**Minimum direct gaps of crystals that contain sulfur**

The following table gives the minimum direct gaps of 8 crystals that contain sulfur, as calculated with SCAN in GPAW. The calculations used structures that had previously been relaxed with r2SCAN+D3(BJ). The mean atomic mass given in the table was not a result of the calculations but followed directly from the chemical formula.

```
crystal,mean atomic mass (u),minimum direct gap (eV)
ScInS3 (P3m1),51.2,2.0
MoS2 (P6_3/mmc),53.4,1.7
Ga4Se3S (Cm),68.5,1.5
Sn3Se2S4 (P-1),71.4,1.5
WMoSe2S2 (P3m1),83.6,1.4
Ga2In2SeS3 (Cm),68.0,1.3
WMoTe2S2 (Cm),99.9,1.2
Ga2TeS (R3m),74.8,0.9
```

The minimum direct gap ranged from 0.9 eV for Ga2TeS to 2.0 eV for ScInS3. Crystals with a higher mean atomic mass generally had a smaller minimum direct gap.

An exception to this tendency was Sn3Se2S4: its mean atomic mass was higher than that of Ga2In2SeS3 (71.4 u against 68.0 u), yet its minimum direct gap was larger (1.5 eV against 1.3 eV). A mean minimum direct gap of 1.2 eV was found for the 3 crystals that contain gallium, and one of 1.6 eV for the rest.